Below are density, formation energy, band gap and mean nearest-neighbour distance of 10 crystals of space group Imm2, all computed with LDA using GPAW 26.7.0.

```
crystal	density (g/cm³)	formation energy (eV/atom)	band gap (eV)	mean nearest-neighbour distance (Å)
YInAg2Au2	11.87	-0.423	0.00	2.848
GeSn5Pb4	7.18	0.158	0.00	2.785
CdHg4Te5	7.79	-0.203	0.00	2.776
Sc2GeTe2Se2	5.56	-1.004	0.16	2.670
Pb4Se3S	6.95	-0.402	0.92	2.887
Zn2HgS3	5.83	-0.695	0.94	2.324
MgZn2Te3	5.22	-0.533	1.58	2.615
MgZn2Se3	4.77	-0.848	1.64	2.428
Ti3GeO8	4.22	-2.969	1.83	1.816
MgZn2S3	3.55	-1.103	2.45	2.310
```

In the series MgZn2S3 2.45 eV, MgZn2Se3 1.64 eV, MgZn2Te3 1.58 eV, the band gap decreases with each step down the group. Broadly, a crystal with a larger band gap has a lower density. One case against the tendency is Pb4Se3S versus Sc2GeTe2Se2: band gap 0.92 eV against 0.16 eV, but density 6.95 g/cm³ against 5.56 g/cm³, so the density of Pb4Se3S is higher.